## Crystals that contain silicon: mean nearest-neighbour distance and density

We calculated the mean nearest-neighbour distance and density of 18 crystals that contain silicon with GFN1-xTB, using tblite 0.8.0. The table collects the results. The column with the mean atomic mass needs no calculation. The formula fixes it.

| crystal | structure | mean nearest-neighbour distance (Å) | mean atomic mass (u) | density (g/cm³) |
|---|---|---|---|---|
| Si2GeSn | Pmm2 | 2.46 | 61.9 | 4.17 |
| SiGe2SnC4 | I2_12_12_1 | 1.95 | 42.5 | 5.76 |
| SiGe6Sn5 | P31m | 2.54 | 88.1 | 5.39 |
| NbSi3C4 | P3m1 | 1.94 | 28.2 | 3.92 |
| SiSn2 | Imm2 | 2.64 | 88.5 | 4.99 |
| SiSn2 | Imma | 2.61 | 88.5 | 5.02 |
| SiSn3 | P6_3mc | 2.65 | 96.1 | 5.21 |
| SiGe8C | Imm2 | 2.39 | 62.1 | 4.78 |
| Si3Sn | P2/m | 2.43 | 50.7 | 3.51 |
| Si3Ge2C | Pm | 2.18 | 40.3 | 3.61 |
| Si7Ge3Sn4 | Imm2 | 2.49 | 63.5 | 4.19 |
| Si3Ge4Sn | R3m | 2.47 | 61.7 | 4.23 |
| Si7Sn3 | I-4m2 | 2.50 | 55.3 | 3.68 |
| Si2Ge9Sn | Cm | 2.48 | 69.0 | 4.69 |
| GeSiC2 | P3m1 | 1.96 | 31.2 | 4.39 |
| Si7Sn9 | P3m1 | 2.58 | 79.1 | 4.66 |
| ZrTa2Si9C12 | P31m | 1.94 | 35.4 | 4.86 |
| SiGe5 | I-4m2 | 2.49 | 65.2 | 4.52 |

Crystals with a higher mean atomic mass mostly have a larger mean nearest-neighbour distance too. Si7Sn3 and SiGe8C are one counterexample. The mean atomic mass of SiGe8C (62.1 u) is higher than that of Si7Sn3 (55.3 u), but the mean nearest-neighbour distance of SiGe8C (2.39 Å) is smaller than that of Si7Sn3 (2.50 Å).